The table below lists the distance to the site's neighbours and density of states near the Fermi level of 7 point defects in crystals that contain copper, all calculated with PBEsol in the unnamed plane-wave code.

| crystal | crystal structure | defect | mean distance to neighbours (Å) | DOS within 0.4 eV of the Fermi level (states/eV per atom) |
|---|---|---|---|---|
| Mn6AlCuC2 | P4/mmm | Fe-doped, cell of 40 atoms | 1.8660 | 0.89 |
| MnCuO2 | C2/m | Mg-doped, cell of 36 atoms | 2.0371 | 0.29 |
| Na2TiCuS4 | P-6m2 | 25% Cl | 2.3430 | 0.37 |
| SrCuAs | P6_3/mmc | 12.5% Sn | 2.5354 | 0.17 |
| AlCu3 | P2_1/m | 25% Zn | 2.6028 | 0.28 |
| ZrTiCu2 | Cm | Ag-doped, cell of 24 atoms | 2.7726 | 1.08 |
| In4CuAg | I422 | Ni-doped, cell of 24 atoms | 2.7953 | 0.38 |

There is no clear link between the distance to the site's neighbours and the density of states near the Fermi level in these results.